Calculated values, PBEsol in VASP 6.6.1: density, volume per atom and formation energy for 19 crystals of two elements, one row per crystal.

| crystal | structure | density (g/cm³) | volume per atom (Å³) | formation energy (eV/atom) |
|---|---|---|---|---|
| BaIn2 | P4/nmm | 6.080 | 33.41 | −0.47 |
| BiSb3 | Fm-3m | 8.792 | 27.11 | 0.17 |
| MgSb2 | Amm2 | 5.764 | 25.72 | −0.05 |
| SrHf5 | P2/m | 11.283 | 24.04 | 0.35 |
| ZnSn | Pbca | 6.748 | 22.65 | 0.12 |
| Pt3Sn7 | Im-3m | 10.557 | 22.28 | −0.35 |
| YCu | Pnma | 6.109 | 20.72 | −0.24 |
| Cd2Rh | P4/mmm | 8.897 | 20.39 | −0.10 |
| ScTa | P4/mmm | 9.637 | 19.46 | 0.23 |
| LuS | NiAs type | 8.972 | 19.16 | −1.91 |
| HfGa | WC type | 11.000 | 18.74 | −0.28 |
| MnAu2 | I4/mmm | 15.541 | 15.99 | −0.07 |
| Al5Cu | R-3c | 3.570 | 15.39 | 0.02 |
| TaRu2 | cubic Laves | 14.044 | 15.10 | −0.04 |
| PtRu3 | Immm | 14.461 | 14.30 | 0.41 |
| Zr4N3 | R3m | 7.140 | 13.52 | −1.68 |
| Mn3Sn | P6_3/mmc | 8.886 | 13.25 | 0.10 |
| Co3Ir | P4/mmm | 13.486 | 11.36 | 0.07 |
| PdC6 | P6/mmm | 4.489 | 9.43 | 0.32 |

I get the smallest volume per atom for PdC6 (9.43 Å³) and the largest volume per atom for BaIn2 (33.41 Å³). I find no clear relation between the density and the volume per atom in this table. The density follows from two numbers, the mean atomic mass in u and the volume per atom in Å³. Dividing the first by the second and multiplying by 1.6605 gives g/cm³. BiSb3 and Mn3Sn have nearly the same density (8.792 g/cm³ and 8.886 g/cm³), but clearly different volumes per atom (27.11 Å³ and 13.25 Å³).